## Table of substitution energy, change in volume per atom and distance to the site's neighbours for gallium-doped crystals

The table below lists the substitution energy, change in volume per atom and distance to the site's neighbours of 13 gallium-doped crystals, calculated with PBE in VASP.

```
crystal     crystal structure                                                              defect  substitution energy (eV)  change in volume (%)  mean distance to neighbours (Å)
Sn4SeS7                   R3m                                          Ga-doped, cell of 24 atoms                       0.8                 −2.16                           2.5077
HfSn3O8                  P2/m                                          Ga-doped, cell of 24 atoms                       1.6                 −1.52                           2.0281
AlInSbAs                  R3m                                          Ga-doped, cell of 28 atoms                       0.0                 −1.47                           2.5856
ZnCr2S4                spinel                                          Ga-doped, cell of 28 atoms                       0.5                 −0.38                           2.3534
ZnAl2                   P-3m1  Ga-doped, −3% biaxial strain in the (0001) plane, cell of 27 atoms                       0.2                 −0.24                           2.8171
Zr2AlN               P6_3/mmc                                          Ga-doped, cell of 32 atoms                      −0.2                 −0.17                           3.1128
Sc2Al2InN5               R-3m                                          Ga-doped, cell of 40 atoms                       2.2                  0.63                           2.1583
ZrHfGe2O8                 I-4                                          Ga-doped, cell of 24 atoms                       1.5                  0.92                           1.8811
AlCuSn2O6                  R3                                          Ga-doped, cell of 40 atoms                       2.8                  1.17                           2.0442
SiC               zinc blende                                          Ga-doped, cell of 32 atoms                       2.5                  1.27                           2.0153
Mg4Si3SnN8                 C2                                          Ga-doped, cell of 32 atoms                       3.6                  2.12                           1.9804
BaAl9Fe2               P6/mmm                                          Ga-doped, cell of 24 atoms                       1.7                  3.05                           2.6330
BP                   wurtzite                                          Ga-doped, cell of 36 atoms                       1.9                  3.62                           2.2213
```

- Among these crystals, Ga-doped Zr2AlN shows the largest distance to the site's neighbours (3.1128 Å), while Ga-doped ZrHfGe2O8 shows the smallest (1.8811 Å).
- Across the table, the distance to the site's neighbours is usually smaller where the substitution energy is higher.
- Compared with Ga-doped ZrHfGe2O8, Ga-doped Sc2Al2InN5 has a higher substitution energy (2.2 eV versus 1.5 eV) but a larger distance to the site's neighbours (2.1583 Å versus 1.8811 Å), contrary to the general pattern.

Each defect is neutral, and its energy is taken relative to the pure elements with which atoms are exchanged.